This table holds surface energy relative to the bulk and H2, electron affinity and band gap for 7 films that contain silicon. The calculations used PBEsol as implemented in the unnamed code.

| crystal | crystal structure | film | surface energy against bulk and H2 (J/m²) | electron affinity (eV) | band gap (eV) |
|---|---|---|---|---|---|
| Si5C(100) | I-4m2 | 5.4 Å, H-capped | -0.22 | 3.896 | 0.2 |
| Si2Sn(100) | Imma | 6.1 Å, H-capped | 0.18 | 3.731 | 0.9 |
| SiSn(010) | Cm | 6.3 Å, H-capped | 0.25 | 3.481 | 1.2 |
| Si3Sn(11-20) | P3m1 | 10.0 Å, H-capped | 0.12 | 3.461 | 1.1 |
| SiGeSn(11-20) | P3m1 | 4.2 Å, H-capped | 0.26 | 3.133 | 1.8 |
| SiGe(10-10) | R-3m | 4.6 Å, H-capped | 0.34 | 3.085 | 1.9 |
| SiGe2Sn(11-20) | P3m1 | 4.1 Å, H-capped | 0.28 | 2.922 | 2.5 |

The electron affinity and the band gap mostly run against each other: a larger electron affinity usually means a smaller band gap. SiSn(010) is an exception. Its electron affinity is larger than that of Si3Sn(11-20) (3.481 eV against 3.461 eV), but its band gap is larger (1.2 eV against 1.1 eV). The mean electron affinity is 3.047 eV for the 3 crystals that contain germanium and 3.642 eV for the rest.